PBEsol calculations in VASP gave the change in volume per atom, distance to the site's neighbours and maximum gap near the Fermi level listed here for 12 point defects in crystals that contain barium.

```
crystal	crystal structure	defect	change in volume (%)	mean distance to neighbours (Å)	max. gap near the Fermi level (eV)
BaTi2PbO6	I4mm	Zr-doped, cell of 30 atoms	2.235	2.0519	1.904
Ba2SrHf3O9	Cmmm	11.1% F	1.033	2.0740	3.536
BaSnO3	P4/mmm	16.7% In, −3% biaxial strain in the (001) plane	1.130	2.1005	1.792
Ba2ZrSnO6	P4/mmm	8.33% N	0.966	2.1019	2.541
BaTiO3	Amm2	5.56% H	-1.214	2.1065	1.898
BaHf2PbO6	Pmm2	4.17% N	0.581	2.1508	2.732
BaZrO3	cubic perovskite	Bi-doped, cell of 40 atoms	1.362	2.1947	0.975
BaNaSrClO6	F-43m	Li-doped, cell of 40 atoms	-1.240	2.2092	1.495
Ba3Zr2O7	I4/mmm	7.14% Cl	3.635	2.5200	3.233
BaMoO4	I4_1/a	25% Sr	-2.937	2.6450	3.925
Ba2PbO4	I4/mmm	12.5% Cl	16.042	2.6874	0.691
BaTiSe3	P3m1	5.56% As	-0.101	3.0165	0.385
```

Across these crystals, change in volume per atom and maximum gap near the Fermi level do not follow each other in any clear way. Crystals that contain lead (3 in the table) average 6.286 % in change in volume per atom, the rest 0.293 %. Of all entries, Ba2PbO4 with 12.5% Cl has the largest change in volume per atom (16.042 %) and BaMoO4 with 25% Sr the smallest change in volume per atom (-2.937 %).